Results for sulfur-doped crystals: change in volume per atom and distance to the site's neighbours

Values of change in volume per atom and distance to the site's neighbours for 10 sulfur-doped crystals are given below. They were calculated with the unnamed code at the HISS level.

```
crystal	crystal structure	defect	change in volume (%)	mean distance to neighbours (Å)
Ta2VO6	P4_2/mnm	S-doped, cell of 36 atoms	2.8	2.31
Cu3PSe4	Pmn2_1	S-doped, cell of 32 atoms	-1.0	2.27
CuScO2	P6_3/mmc	S-doped, cell of 32 atoms	2.0	2.10
PbO2	Pa-3	S-doped, cell of 48 atoms	2.1	2.45
Sr2Cu3O5	Cmmm	S-doped, cell of 40 atoms	1.3	2.11
SrTiO3	I4/mcm	S-doped, cell of 40 atoms	3.4	2.28
PbSe2	I4/mcm	S-doped, cell of 24 atoms	-0.8	2.21
CdSe	rock salt	S-doped, cell of 54 atoms	-0.4	2.77
Ti2O	CdI2 type	S-doped, cell of 27 atoms	3.7	2.26
GdTaO4	C2/c	S-doped, cell of 24 atoms	6.1	2.35
```

No clear link between the change in volume per atom and the distance to the site's neighbours is seen here. For S-doped CdSe the distance to the site's neighbours is 2.77 Å, the largest value here. For S-doped CuScO2 it is 2.10 Å, the smallest value.